This table gives distance to the site's neighbours, substitution energy and change in volume per atom for 7 silicon-doped crystals, all values calculated with rVV10 in the unnamed plane-wave code.

```
crystal,crystal structure,defect,mean distance to neighbours (Å),substitution energy (eV),change in volume (%)
SnSe2,CdI2 type,"Si-doped, cell of 27 atoms",2.495,1.42,-2.937
Al2SbP,P-4m2,"Si-doped, cell of 32 atoms",2.440,0.86,-1.642
GeSb4Te7,P-3m1,"Si-doped, cell of 48 atoms",3.060,0.81,-1.206
As2Te3,R-3m,"Si-doped, cell of 35 atoms",2.907,0.46,-0.555
TiPBr,P3m1,"Si-doped, cell of 27 atoms",2.553,2.31,-0.542
C,P6_3/mmc,"Si-doped, cell of 36 atoms",1.734,4.10,2.666
AgNO2,Imm2,"Si-doped, cell of 32 atoms",1.614,-2.93,3.037
```

Here substitution energy gives no clear indication of change in volume per atom. Si-doped AgNO2 has the lowest substitution energy (-2.93 eV), and Si-doped C the highest (4.10 eV). The defects are neutral, and their energies refer to atoms exchanged with the pure elements.